### Computed maximum gap near the Fermi level, change in volume per atom and distance to the site's neighbours for point defects in crystals that contain lithium

Listed here are 12 point defects in crystals that contain lithium together with their maximum gap near the Fermi level, change in volume per atom and distance to the site's neighbours, which were computed with PBE using GPAW 26.7.0.

| crystal | crystal structure | defect | max. gap near the Fermi level (eV) | change in volume (%) | mean distance to neighbours (Å) |
|---|---|---|---|---|---|
| LiAlH4 | Cmm2 | 6.25% O, +0.75% biaxial strain in the (110) plane | 3.243 | -3.8 | 1.75 |
| BaSrLi2H6 | P4/mmm | 16.7% O | 2.061 | 1.6 | 1.91 |
| Li3PS4 | Fmm2 | Ge-doped, −0.75% biaxial strain in the (110) plane, cell of 32 atoms | 2.785 | 1.2 | 2.23 |
| LiYS2 | R-3m | 14.3% Ti | 1.459 | -2.5 | 2.55 |
| Li2CdSnS4 | Pmn2_1 | Se-doped, cell of 32 atoms | 1.813 | 0.9 | 2.58 |
| Li4SeS | R-3m | 25% As | 1.937 | 2.6 | 2.61 |
| Li4PbSe2I2 | P4/mmm | 25% S | 0.738 | -7.9 | 2.61 |
| NaLi2AgS2 | P-4m2 | Zn-doped, cell of 24 atoms | 0.384 | 1.5 | 2.70 |
| Li3BrCl2 | P3m1 | Te-doped, cell of 48 atoms | 3.068 | 1.1 | 2.74 |
| Li2AlGaTe4 | I-4 | 25% Br | 0.790 | 2.9 | 2.79 |
| LiInS2 | I-42d | 25% Sb | 0.773 | 9.0 | 2.83 |
| Li3Sb | Fm-3m | 16.7% Pb | 0.290 | 15.8 | 2.99 |

At one end of the range stands LiAlH4 with 6.25% O, whose maximum gap near the Fermi level of 3.243 eV is the largest in the table, and at the other end Li3Sb with 16.7% Pb, with 0.290 eV. The distance to the site's neighbours and the maximum gap near the Fermi level tend to move in opposite directions: where the distance to the site's neighbours is larger, the maximum gap near the Fermi level is mostly smaller.

This is not without exceptions. Te-doped Li3BrCl2, whose distance to the site's neighbours of 2.74 Å is larger than that of LiYS2 with 14.3% Ti (2.55 Å), has a maximum gap near the Fermi level of 3.068 eV, which is larger than the 1.459 eV of LiYS2 with 14.3% Ti. Similar distances to the site's neighbours, 2.70 Å for Zn-doped NaLi2AgS2 and 2.74 Å for Te-doped Li3BrCl2, go here with distinctly different maximum gaps near the Fermi level, 0.384 eV and 3.068 eV.